The following distance to the site's neighbours and substitution energy values were obtained from UPET calculations with PET-MAD-S 1.6+D3(BJ). The set comprised 14 point defects in crystals that contain antimony.

\begin{tabular}{lrrrr}
\hline
crystal & crystal structure & defect & mean distance to neighbours (Å) & substitution energy (eV) \\
\hline
Bi2Sb2Te5Se & P-1 & Mg-doped, cell of 30 atoms & 2.95 & -1.5 \\
TaNb3Sb4 & Cm & Zr-doped, cell of 32 atoms & 2.85 & -1.1 \\
Sb2Se3 & Pnma & Cl-doped, cell of 40 atoms & 2.91 & -0.7 \\
Na2LiSbO4 & P-6m2 & Zn-doped, −1\% biaxial strain in the (0001) plane, cell of 32 atoms & 1.98 & -0.7 \\
InAlSb2 & P-4m2 & Te-doped, cell of 32 atoms & 2.84 & -0.3 \\
CdSnSb2 & I-42d & Al-doped, +0.75\% biaxial strain in the (001) plane, cell of 32 atoms & 2.71 & 0.1 \\
GaSb & zinc blende & Mg-doped, cell of 32 atoms & 2.73 & 0.1 \\
Al3Ga3Sb5As & Cm & Ge-doped, cell of 24 atoms & 2.43 & 0.6 \\
SbI3 & R-3 & As-doped, cell of 32 atoms & 2.89 & 0.7 \\
RuSb2 & Pnnm & Pb-doped, cell of 24 atoms & 2.91 & 0.9 \\
Al3Ga2SbAs4 & R3m & Sn-doped, cell of 30 atoms & 2.69 & 0.9 \\
BiSb3Te6 & R3m & P-doped, cell of 30 atoms & 2.65 & 0.9 \\
Al3GaSb3As & R3m & Hg-doped, cell of 32 atoms & 2.73 & 1.0 \\
Ga3In3Sb4P2 & C222 & Pb-doped, cell of 24 atoms & 2.86 & 1.0 \\
\hline
\end{tabular}

The distance to the site's neighbours was largest for Mg-doped Bi2Sb2Te5Se (2.95 Å) and smallest for Zn-doped Na2LiSbO4 (1.98 Å). Across these crystals, the distance to the site's neighbours gave no useful indication of the substitution energy.

The defects were treated as neutral. Energies were referenced to exchange of atoms with the pure elements.